**Bulk modulus, Debye temperature, minimum optical phonon frequency and shear modulus across crystals that contain indium**

Below are bulk modulus, Debye temperature, minimum optical phonon frequency and shear modulus of 14 crystals that contain indium. The values come from PET-OMat-S calculations run in UPET 0.3.1.

| crystal | structure | bulk modulus (GPa) | elastic Debye temperature (K) | min. optical phonon at Γ (cm⁻¹) | shear modulus (GPa) |
|---|---|---|---|---|---|
| InCuAu2 | P4/mmm | 103.84 | 155 | 32 | 19.40 |
| BaZrInSi2 | Cmmm | 52.69 | 200 | 30 | 16.18 |
| AlGaInSb3 | P6_3mc | 42.51 | 225 | 24 | 23.12 |
| In2BSb3 | Imm2 | 48.55 | 230 | 41 | 26.12 |
| In5As2N3 | I-4m2 | 79.47 | 258 | 37 | 27.61 |
| In2WMoAs2 | C2/m | 97.72 | 282 | 57 | 50.19 |
| GaIn3P4 | Amm2 | 62.47 | 308 | 50 | 33.01 |
| InNi3 | Pmmm | 150.92 | 314 | 130 | 44.96 |
| Al2Ga2InP5 | I-4m2 | 74.65 | 417 | 66 | 43.65 |
| Y3AlInN5 | R3m | 162.20 | 487 | 70 | 72.21 |
| YScIn2N4 | P4mm | 163.83 | 546 | 93 | 100.72 |
| ScInB2O6 | R-3 | 151.39 | 618 | 171 | 72.54 |
| Sc5In2N7 | I4/mmm | 181.65 | 685 | 84 | 123.70 |
| Sc3Al2InN6 | C2 | 200.86 | 755 | 153 | 127.20 |

Of all entries, ScInB2O6 shows the highest minimum optical phonon frequency (171 cm⁻¹) and AlGaInSb3 the lowest (24 cm⁻¹). As a rule, the Debye temperature is higher in crystals whose minimum optical phonon frequency is higher. InCuAu2 and AlGaInSb3 go against this tendency. InCuAu2 has the higher minimum optical phonon frequency (32 cm⁻¹ against 24 cm⁻¹), yet its Debye temperature is lower: 155 K against 225 K. Comparing InNi3 with Y3AlInN5 gives a further exception. With 130 cm⁻¹, the minimum optical phonon frequency of InNi3 is higher than the 70 cm⁻¹ of Y3AlInN5, but the Debye temperature of InNi3 is lower: 314 K versus 487 K. For the 4 crystals that contain scandium, the mean minimum optical phonon frequency comes to 125 cm⁻¹. The other crystals give 54 cm⁻¹.